**Crystals that contain sulfur compared by volume per atom and density of states near the Fermi level**

The table below lists the volume per atom and density of states near the Fermi level of 9 crystals that contain sulfur. I calculated all values with optB88-vdW in CP2K.

| crystal | structure | volume per atom (Å³) | DOS within 0.2 eV of the Fermi level (states/eV per atom) |
|---|---|---|---|
| MoSO | P4/nmm | 14.17 | 0.62 |
| NbWS4 | P-6m2 | 18.93 | 0.44 |
| NbS | WC type | 16.02 | 0.65 |
| NbS | NiAs type | 15.77 | 0.71 |
| NbMoS4 | Cm | 19.00 | 0.49 |
| ScNbPS2 | R3m | 19.70 | 0.49 |
| Hf2TeSeS2 | P3m1 | 25.02 | 0.18 |
| TaWS4 | P-6m2 | 19.12 | 0.40 |
| TiMoS4 | Cm | 18.68 | 0.62 |

If I sort the table by volume per atom, Hf2TeSeS2 comes out on top at 25.02 Å³ and MoSO at the bottom at 14.17 Å³. As a rule of thumb, the density of states near the Fermi level and the volume per atom pull in opposite directions here: where the density of states near the Fermi level is higher, the volume per atom tends to be smaller. NbS (WC type) and MoSO break the pattern. With 0.65 states/eV per atom, NbS (WC type) has the higher density of states near the Fermi level (against 0.62 states/eV per atom for MoSO), while its volume per atom of 16.02 Å³ is larger than the 14.17 Å³ of MoSO.